# Bulk moduli in a set of crystals of space group Fd-3m

I used the unnamed code with PBEsol to calculate the bulk moduli of 6 crystals of space group Fd-3m, and the table lists the results. The mean atomic mass follows directly from the formula and does not depend on the calculations.

<table>
<tr><th>crystal</th><th>bulk modulus (GPa)</th><th>mean atomic mass (u)</th></tr>
<tr><td>LuIr2</td><td>229</td><td>186.47</td></tr>
<tr><td>ZrMo2</td><td>203</td><td>94.37</td></tr>
<tr><td>LaRu2</td><td>161</td><td>113.68</td></tr>
<tr><td>Au2Bi</td><td>123</td><td>200.97</td></tr>
<tr><td>MgCu2</td><td>106</td><td>50.47</td></tr>
<tr><td>Au2Pb</td><td>105</td><td>200.38</td></tr>
</table>

Among these crystals, the bulk modulus reaches its maximum of 229 GPa for LuIr2 and its minimum of 105 GPa for Au2Pb. In this table, the bulk modulus and the mean atomic mass show no clear relation to each other. MgCu2 and Au2Pb have nearly the same bulk modulus (106 GPa and 105 GPa), yet their mean atomic masses differ clearly: 50.47 u against 200.38 u.